**Calculated formation energy, volume per atom and effective hole mass of crystals that contain zinc**

The following 8 crystals that contain zinc were calculated with rev-vdW-DF2 in VASP, and the table gives their formation energy, volume per atom and effective hole mass.

| crystal | structure | formation energy (eV/atom) | volume per atom (Å³) | hole mass (mₑ) |
|---|---|---|---|---|
| Zn2PbTe3 | P3m1 | −0.2881 | 33.9 | 0.4 |
| ZnSn7O8 | Cm | −1.2980 | 17.1 | 2.4 |
| ZnPbSe2 | Cm | −0.4331 | 27.8 | 0.3 |
| ZnSnSeS | R3m | −0.5136 | 26.1 | 0.4 |
| ZnCdH4O4 | P2/m | −1.1492 | 9.1 | 1.2 |
| ZnGe2O3 | P4mm | −1.1593 | 14.9 | 1.0 |
| ZnPbSe2 | R3m | −0.5095 | 27.4 | 0.8 |
| Zn2SO4 | P2/c | −1.2866 | 14.1 | 0.7 |

The formation energy and the effective hole mass broadly move in opposite directions: a higher formation energy usually comes with a smaller effective hole mass. A counterexample is ZnCdH4O4 against Zn2SO4: its formation energy is higher (−1.1492 eV/atom against −1.2866 eV/atom), but its effective hole mass of 1.2 mₑ is larger than the 0.7 mₑ of Zn2SO4.

At the upper end of the effective hole mass range is ZnSn7O8 with 2.4 mₑ. At the lower end is ZnPbSe2 (Cm) with 0.3 mₑ. The formation energy of ZnSn7O8 (−1.2980 eV/atom) is close to that of Zn2SO4 (−1.2866 eV/atom), while their effective hole masses differ markedly: 2.4 mₑ against 0.7 mₑ. For the 4 crystals in the table that contain oxygen, the effective hole mass averages 1.3 mₑ. The remaining crystals average 0.5 mₑ.